# The density of states near the Fermi level and defect formation energy of point defects in crystals that contain scandium

The 14 point defects in crystals that contain scandium in the table below were calculated with PBE in VASP 6.6.1, and for each we give the density of states near the Fermi level and defect formation energy.

| crystal | crystal structure | defect | DOS within 0.4 eV of the Fermi level (states/eV per atom) | defect formation energy (eV) |
|---|---|---|---|---|
| Sc5PN4 | R-3m | Sc vacancy (site 3 of 3), cell of 29 atoms | 0.11 | 6.242 |
| ScTiN2 | Pmmn | Ti vacancy, cell of 31 atoms | 0.20 | 4.359 |
| ScSb | rock salt | Sc vacancy, cell of 31 atoms | 0.30 | 1.562 |
| Sc2CO | P-6m2 | Sc vacancy (next to 2 C and 3 O), cell of 31 atoms | 0.32 | 5.164 |
| ScBAs2 | Cm | Sc vacancy (12-fold site), cell of 35 atoms | 0.33 | 3.362 |
| LaScH4 | R-3m | H vacancy (4-fold site), cell of 23 atoms | 0.38 | 1.239 |
| Sc3Al2InSb6 | P4mm | Al vacancy (site 1 of 2), cell of 47 atoms | 0.45 | 0.322 |
| Sc4Al2CuIr | R-3m | Sc vacancy (next to 4 Al, 3 Cu and 1 Ir), +0.5% biaxial strain in the (0001) plane, cell of 31 atoms | 0.66 | 1.654 |
| ScTaFeCo | P4mm | Sc vacancy, cell of 31 atoms | 0.69 | 2.598 |
| ScTaMo4 | F-43m | Mo vacancy, cell of 23 atoms | 0.79 | 2.891 |
| Y3ScCu4 | Im-3m | Y vacancy, cell of 31 atoms | 0.79 | 2.150 |
| ScTaCo2 | P4/mmm | H interstitial, cell of 33 atoms | 0.85 | -0.492 |
| Sc2In | P6_3/mmc | Sc vacancy (11-fold site), cell of 35 atoms | 1.10 | 1.269 |
| Ba6NaSc | P-6m2 | Na-on-Ba antisite (site 1 of 2), cell of 24 atoms | 1.81 | 0.039 |

Of all the entries, the Sc vacancy in Sc5PN4 reaches the highest defect formation energy (6.242 eV), while the H interstitial in ScTaCo2 has the lowest defect formation energy (-0.492 eV). Broadly, where the defect formation energy is higher, the density of states near the Fermi level is lower. The trend does not hold for the Mo vacancy in ScTaMo4 and the H vacancy in LaScH4. Although the defect formation energy of the Mo vacancy in ScTaMo4 is higher (2.891 eV versus 1.239 eV), its density of states near the Fermi level (0.79 states/eV per atom) is higher than that of the H vacancy in LaScH4 (0.38 states/eV per atom). Another case runs against the tendency as well. Although the defect formation energy of the Y vacancy in Y3ScCu4 (2.150 eV) is higher than that of the Al vacancy in Sc3Al2InSb6 (0.322 eV), the density of states near the Fermi level of the Y vacancy in Y3ScCu4 is higher than that of the Al vacancy in Sc3Al2InSb6, with 0.79 states/eV per atom against 0.45 states/eV per atom.

The defects considered here are neutral. Their energies are given for atoms exchanged with the pure elements.